### Calculated values: minimum direct gaps of crystals that contain oxygen

The table below lists the minimum direct gaps of 8 crystals that contain oxygen, calculated with revPBE+D3(BJ) in GPAW. The crystal structures were relaxed beforehand with PBEsol. The mean atomic mass is not a calculated result but follows directly from the chemical formula.

| crystal | mean atomic mass (u) | minimum direct gap (eV) |
|---|---|---|
| KLiBi2O6 (R3) | 56 | 0.31 |
| SiGePb2O8 (P-4m2) | 54 | 0.68 |
| LuGa2InO6 (R3) | 53 | 2.67 |
| GaInCu2O4 (P-3m1) | 47 | 1.08 |
| AlInCu2O4 (P-6m2) | 42 | 1.09 |
| K4TeO5 (P-1) | 36 | 2.19 |
| AlGaO3 (R-3) | 29 | 4.30 |
| SiGeO4 (P-42_1m) | 27 | 3.05 |

The largest minimum direct gap belongs to AlGaO3 (4.30 eV), the smallest to KLiBi2O6 (0.31 eV). Crystals with a larger minimum direct gap generally have a lower mean atomic mass. Against this tendency, the mean atomic mass of LuGa2InO6 is higher than that of AlInCu2O4, 53 u as opposed to 42 u, even though LuGa2InO6 has the larger minimum direct gap of the two (2.67 eV as opposed to 1.09 eV). Separating the 3 crystals that contain gallium from the rest gives mean minimum direct gap values of 2.68 eV and 1.46 eV respectively.